Calculated volume per atom and density across crystals of two elements

Using AM05 in ABACUS 3.10.1, we calculated the volume per atom and density of 6 crystals of two elements, and the results are listed below. The mean atomic mass is not a calculated result. It follows directly from the formula.

```
crystal	structure	mean atomic mass (u)	volume per atom (Å³)	density (g/cm³)
NiO	rock salt	37.35	8.6	7.25
SiO2	R32	20.03	16.7	2.00
HgS	rock salt	116.33	20.3	9.52
NaCl	rock salt	29.22	23.0	2.11
PbS	rock salt	119.63	26.1	7.62
PbTe	rock salt	167.40	33.7	8.24
```

At the top end of the density range sits HgS with 9.52 g/cm³, and at the bottom end sits SiO2 with 2.00 g/cm³. On the whole, mean atomic mass and density go together here: where the mean atomic mass is higher, the density is usually higher too. Exceptions exist. For PbS, the mean atomic mass is 119.63 u and the density 7.62 g/cm³, for HgS they are 116.33 u and 9.52 g/cm³, so the mean atomic mass of PbS is higher while its density is lower. The lower density of PbS compared with HgS is explained by volume per atom. Its atoms occupy 26.1 Å³ each, against 20.3 Å³ in HgS, which more than offsets their higher mass. Density is simply mean atomic mass over volume per atom.